Crystals of space group Pm compared by mean nearest-neighbour distance, minimum optical phonon frequency and formation energy

Take 14 crystals of space group Pm. Their mean nearest-neighbour distance, minimum optical phonon frequency and formation energy, as listed below, were obtained from PET-OMAD-S calculations in UPET 0.3.1.

| crystal | mean nearest-neighbour distance (Å) | min. optical phonon at Γ (cm⁻¹) | formation energy (eV/atom) |
|---|---|---|---|
| HfSi5N8 | 1.7516 | 60.9 | −1.1996 |
| In3BN4 | 1.8583 | −443.3 | −0.0093 |
| WSiC2 | 1.9153 | 61.2 | 0.3198 |
| AlGa4In3N8 | 1.9665 | 69.3 | −0.4359 |
| Si9GeC2 | 2.0867 | 90.7 | 0.1393 |
| Hf3Si5Ge4C4 | 2.1049 | 38.0 | −0.0479 |
| Ga7BAs8 | 2.3294 | 56.3 | −0.2297 |
| Ti2PtMoSi4 | 2.4451 | 83.9 | −0.5482 |
| TiPt3Si4 | 2.4558 | 64.8 | −0.6731 |
| Ti3PtSi4 | 2.4570 | 73.5 | −0.6751 |
| Zn3CdTe2Se2 | 2.5092 | 37.6 | −0.5012 |
| Cu5AgSn2 | 2.6314 | 70.3 | 0.0079 |
| MgCd3Te2Se2 | 2.6577 | 27.1 | −0.5785 |
| Cd6Sn2TeSe7 | 2.8187 | 31.7 | −0.4376 |

Sorting by mean nearest-neighbour distance does not sort the formation energy. The two look unrelated in this set of crystals. Now split the table. 3 crystals contain carbon. Their mean formation energy is 0.1371 eV/atom. The others average −0.4800 eV/atom.

If you see a negative phonon frequency below, read it as imaginary. Imaginary frequencies mean the structure is not stable. It would not stay in this form.